Calculated volume per atom, density and band gap of crystals of space group Imm2 that contain phosphorus

The following 10 crystals of space group Imm2 that contain phosphorus were calculated with PBE in CP2K 2026.2, and the table gives their volume per atom, density and band gap. Mean atomic masses follow from the formula of each crystal and are not results of the calculations. Volumes from PBE tend to be slightly larger than measured ones, so the densities are slightly too low.

| crystal | mean atomic mass (u) | volume per atom (Å³) | density (g/cm³) | band gap (eV) |
|---|---|---|---|---|
| In5Sb2As2P | 99.8 | 31.82 | 5.211 | 0.000 |
| AlIn2P3 | 58.3 | 24.55 | 3.941 | 1.133 |
| Al4GaP5 | 33.3 | 20.91 | 2.640 | 1.670 |
| Al5Sb2As2P | 55.9 | 25.41 | 3.655 | 0.652 |
| B3PN2 | 15.2 | 7.78 | 3.253 | 0.821 |
| AlGa2P3 | 43.2 | 20.97 | 3.424 | 1.692 |
| Al2InP3 | 43.6 | 22.58 | 3.207 | 1.614 |
| Ga5Sb2As2P | 77.3 | 25.64 | 5.006 | 0.000 |
| B7As2P3N2 | 24.7 | 10.59 | 3.879 | 0.267 |
| In7As2P3N2 | 76.8 | 24.13 | 5.282 | 0.000 |

In general, the density is lower where the band gap is larger. The relation is a tendency, not a rule. The tendency does not hold for AlIn2P3 compared with Al5Sb2As2P. With a larger band gap (1.133 eV, against 0.652 eV for Al5Sb2As2P), AlIn2P3 has a higher density, 3.941 g/cm³ against 3.655 g/cm³. A mean band gap of 0.184 eV is found for the 5 crystals that contain arsenic, and one of 1.386 eV for the rest.